# Computed lattice parameter c, minimum direct gap and volume per atom of crystals of space group Pmn2_1 that contain oxygen

The following lattice parameter c, minimum direct gap and volume per atom of 7 crystals of space group Pmn2_1 that contain oxygen were calculated with VASP at the r2SCAN+rVV10 level.

```
crystal	c (Å)	minimum direct gap (eV)	volume per atom (Å³)
GeSnO2	4.49	2.30	17.526
WMoO6	3.83	2.61	12.257
PbO	3.55	2.25	18.698
SnO	3.95	2.33	18.881
HfSnO4	4.78	3.10	12.207
CdSnO2	3.35	1.02	15.449
AlHO2	4.69	6.98	6.962
```

As a rule, though not strictly, minimum direct gaps and lattice parameters c rise together in this table. WMoO6 and GeSnO2 go against this tendency: WMoO6 has the larger minimum direct gap (2.61 eV against 2.30 eV), yet its lattice parameter c is smaller (3.83 Å against 4.49 Å).